Density and elastic constant C33 for a set of crystals of space group P3m1

The density and elastic constant C33 of 10 crystals of space group P3m1 are given in the table below. None of these values is measured: each was calculated with PET-MAD-S 1.6 in UPET 0.3.1.

| crystal | density (g/cm³) | C33 (GPa) |
|---|---|---|
| K2Mg2SbP | 2.2 | 34.0 |
| ScAl2BAs4 | 3.9 | 173.0 |
| SiGeSn2 | 5.0 | 113.5 |
| Cu2ICl | 5.2 | 83.2 |
| Al2In4As3N3 | 5.5 | 173.6 |
| GaIn2Sb3 | 5.6 | 87.1 |
| YScInN3 | 6.3 | 351.9 |
| TiNbCN | 6.4 | 575.7 |
| AlWC2 | 7.8 | 142.3 |
| HgPb2SeS2 | 8.2 | 81.2 |

Knowing the density of a crystal in this table does not say much about its elastic constant C33.